The table lists the mean nearest-neighbour distances of 9 crystals of three elements, calculated with PET-OMat-S+D3(BJ) in UPET 0.3.1. The mean atomic mass is not a calculated result but follows directly from the chemical formula.

| crystal | structure | mean atomic mass (u) | mean nearest-neighbour distance (Å) |
|---|---|---|---|
| Cd2HgTe3 | P3m1 | 134.70 | 2.83 |
| In5AgTe8 | C2 | 121.63 | 2.79 |
| MgZnBr4 | C2/m | 68.22 | 2.64 |
| W2Se3S | P3m1 | 106.11 | 2.49 |
| MgGeAs2 | Pna2_1 | 61.69 | 2.47 |
| Sc4AlN5 | Immm | 27.68 | 2.17 |
| VBiC2 | P6_3mc | 70.99 | 2.01 |
| ScGaO3 | R3c | 32.54 | 1.97 |
| SiGeN2 | P3m1 | 32.18 | 1.83 |

- Crystals with a higher mean atomic mass tend to have a larger mean nearest-neighbour distance as well.
- The trend does not hold for VBiC2 and MgGeAs2. Although the mean atomic mass of VBiC2 is higher (70.99 u compared with 61.69 u), its mean nearest-neighbour distance is smaller, at 2.01 Å against 2.47 Å.
- The mean nearest-neighbour distance spans from 1.83 Å for SiGeN2 to 2.83 Å for Cd2HgTe3.